We now look at 6 crystals that contain indium. Their elastic constant C13 and elastic constant C11, as given below, come from MACE-MPA-0 calculations carried out in MACE.

\begin{tabular}{lrr}
\hline
crystal & C13 (GPa) & C11 (GPa) \\
\hline
InCuO (P4\_322) & 36 & 59.2 \\
AlGa4In3Sb8 (P3m1) & 25 & 77.0 \\
La3In4I (I4/mcm) & 32 & 88.2 \\
In2Ni2Au (P3m1) & 59 & 148.0 \\
AlIn4N5 (R3m) & 75 & 202.1 \\
ScGa4InN6 (P3m1) & 68 & 227.6 \\
\hline
\end{tabular}

The highest elastic constant C13 in the table belongs to AlIn4N5 (75 GPa). The lowest elastic constant C13 belongs to AlGa4In3Sb8 (25 GPa). Crystals with a higher elastic constant C11 mostly have a higher elastic constant C13 as well, although this is a tendency rather than a strict rule. Not every pair follows this. Although AlGa4In3Sb8 has a higher elastic constant C11 than InCuO (77.0 GPa against 59.2 GPa), its elastic constant C13 is lower (25 GPa against 36 GPa).